### Calculated volume per atom, elastic constant C33 and band gap of crystals that contain scandium

The values below are calculated, not measured. They give the volume per atom, elastic constant C33 and band gap of 13 crystals that contain scandium, from PBEsol runs in the unnamed code.

| crystal | structure | volume per atom (Å³) | C33 (GPa) | band gap (eV) |
|---|---|---|---|---|
| ScCuTe2 | I-42d | 29.376 | 56.20 | 0.95 |
| Sc5GeTe4 | I4/m | 23.666 | 178.63 | 0.00 |
| ScFeBi2O6 | R3 | 12.923 | 136.21 | 0.87 |
| Y3Sc2InP6 | P3m1 | 20.446 | 152.85 | 0.00 |
| YSc2GaN4 | I4/mmm | 11.677 | 385.25 | 0.44 |
| ScGaO3 | R3c | 10.576 | 253.59 | 3.90 |
| ScCu2 | I4/mmm | 14.517 | 187.43 | 0.00 |
| Sc2SeS | R-3m | 18.346 | 152.16 | 0.00 |
| ScGa3O6 | R-3 | 10.703 | 249.40 | 3.46 |
| ScIrSi3 | I4mm | 16.038 | 258.80 | 0.00 |
| YSc2N3 | P-3m1 | 12.177 | 400.81 | 0.00 |
| Sc2PSe | R-3m | 18.907 | 158.77 | 0.00 |
| ScPd7As2 | I4/mmm | 15.936 | 206.18 | 0.00 |

In most cases, a crystal with a higher elastic constant C33 has a smaller volume per atom. This is a tendency, not a law. Among the departures from this tendency is Sc5GeTe4. Its elastic constant C33 of 178.63 GPa exceeds the 136.21 GPa of ScFeBi2O6, whereas its volume per atom (23.666 Å³) is larger than the 12.923 Å³ found for ScFeBi2O6. Of the crystals here, 3 contain yttrium. For them the mean elastic constant C33 is 312.97 GPa, against 183.74 GPa for the others. YSc2N3 has the highest elastic constant C33 in the table, 400.81 GPa. ScCuTe2 has the lowest, 56.20 GPa.